Density of states near the Fermi level and work function in films with (100) faces

Calculations with PBE in VASP gave the density of states near the Fermi level and work function of 8 films with (100) faces. The table shows the results. The geometries come from an earlier relaxation with PBEsol.

| crystal | crystal structure | film | DOS within 0.2 eV of the Fermi level (states/eV per atom) | work function (eV) |
|---|---|---|---|---|
| SrAl4(100) | I4/mmm | 8.8 Å | 0.43 | 3.7 |
| YRu2Si2(100) | I4/mmm | 6.2 Å | 0.66 | 4.4 |
| ZrHfN2(100) | Pmmn | 9.4 Å | 0.52 | 3.8 |
| CoCu2(100) | C2/m | 6.1 Å | 1.08 | 4.9 |
| Fe3CoRu(100) | – | 11 Å, Ru at the surface | 1.18 | 4.7 |
| V2Al5(100) | P4/mbm | 13.4 Å | 0.87 | 4.2 |
| BaAl4(100) | I4/mmm | 9.0 Å | 0.48 | 3.5 |
| TiSi(100) | Cmmm | 7.3 Å | 0.73 | 3.9 |

In most cases, a larger work function comes with a higher density of states near the Fermi level. An exception is SrAl4(100). Its work function of 3.7 eV is larger than the 3.5 eV of BaAl4(100). Its density of states near the Fermi level of 0.43 states/eV per atom is lower than the 0.48 states/eV per atom of BaAl4(100).